We report the maximum shift of a host atom, outward shift of the neighbours and maximum gap near the Fermi level of 11 point defects in crystals that contain indium, calculated at the r2SCAN level with VASP.

| crystal | crystal structure | defect | max. shift of a host atom (Å) | mean outward shift of neighbours (Å) | max. gap near the Fermi level (eV) |
|---|---|---|---|---|---|
| AlIn4As5 | Cm | As vacancy (site 3 of 5), cell of 29 atoms | 0.50 | -0.339 | 0.3 |
| AlIn2Sb3 | P3m1 | Al vacancy, cell of 23 atoms | 0.58 | -0.235 | 0.4 |
| Al3In2Sb3As2 | Cm | Al vacancy (site 1 of 3), cell of 29 atoms | 0.34 | -0.212 | 0.8 |
| Al3InN4 | P-43m | Al-on-In antisite, cell of 32 atoms | 0.20 | -0.196 | 3.1 |
| ScInN2 | R-3m | N vacancy (next to 3 In and 3 Sc), cell of 31 atoms | 0.09 | 0.036 | 1.1 |
| Al2GaIn3N6 | Cm | Ga-on-Al antisite (site 2 of 2), cell of 24 atoms | 0.05 | 0.050 | 1.2 |
| Al2In3As3P2 | R3m | Al-on-P antisite (site 2 of 2), cell of 30 atoms | 0.20 | 0.081 | 0.6 |
| AlIn2As3 | I-4m2 | As-on-Al antisite, cell of 30 atoms | 0.14 | 0.136 | 0.7 |
| AlIn2SbP2 | Imm2 | In-on-Al antisite, cell of 30 atoms | 0.16 | 0.147 | 0.7 |
| Al2GaInN4 | I-4 | In-on-Ga antisite, cell of 40 atoms | 0.16 | 0.157 | 2.5 |
| GaInN2 | R3m | Ga vacancy, cell of 27 atoms | 0.43 | 0.318 | 0.5 |

Crystals with a larger maximum shift of a host atom tend to have a smaller maximum gap near the Fermi level. For the Al-on-In antisite in Al3InN4 and the As-on-Al antisite in AlIn2As3 the pattern is reversed: the Al-on-In antisite in Al3InN4 leads in maximum shift of a host atom (0.20 Å against 0.14 Å), yet its maximum gap near the Fermi level is larger (3.1 eV against 0.7 eV). At the two ends of the maximum gap near the Fermi level range sit the Al-on-In antisite in Al3InN4, with 3.1 eV, and the As vacancy in AlIn4As5, with 0.3 eV.